# Calculated Debye temperature and heat capacity at 300 K of crystals that contain zirconium

The 11 crystals that contain zirconium in the table are listed with their Debye temperature and heat capacity at 300 K. These were obtained from calculations with PET-OMAD-S in UPET 0.3.1.

\begin{tabular}{lrr}
\hline
crystal & elastic Debye temperature (K) & isobaric heat capacity at 300 K (J/(K·mol of atoms)) \\
\hline
ZrB2 (P6/mmm) & 862.6 & 16.74 \\
Zr2TaB6 (R-3m) & 766.3 & 16.62 \\
ZrNbC2 (P4/mmm) & 665.7 & 18.88 \\
Zr3HfN4 (Pm-3m) & 576.8 & 19.76 \\
ZrCo2Si2 (I4/mmm) & 559.1 & 21.49 \\
ZrHfC2 (P4/mmm) & 552.1 & 19.23 \\
ZrSi (Cmcm) & 498.6 & 22.26 \\
ZrSO (P2\_13) & 430.7 & 20.80 \\
ZrCoAs (half-Heusler) & 421.8 & 23.23 \\
ZrInNi2 (Heusler) & 335.1 & 24.57 \\
ZrHg3 (Cu3Au type) & 180.1 & 25.41 \\
\hline
\end{tabular}

A higher Debye temperature generally goes with a lower heat capacity at 300 K. ZrB2 and Zr2TaB6 run against this tendency. ZrB2 has the higher Debye temperature, 862.6 K against 766.3 K, but its heat capacity at 300 K, 16.74 J/(K·mol of atoms), is higher than the 16.62 J/(K·mol of atoms) of Zr2TaB6. Highest value of Debye temperature: ZrB2, 862.6 K. Lowest value: ZrHg3, 180.1 K.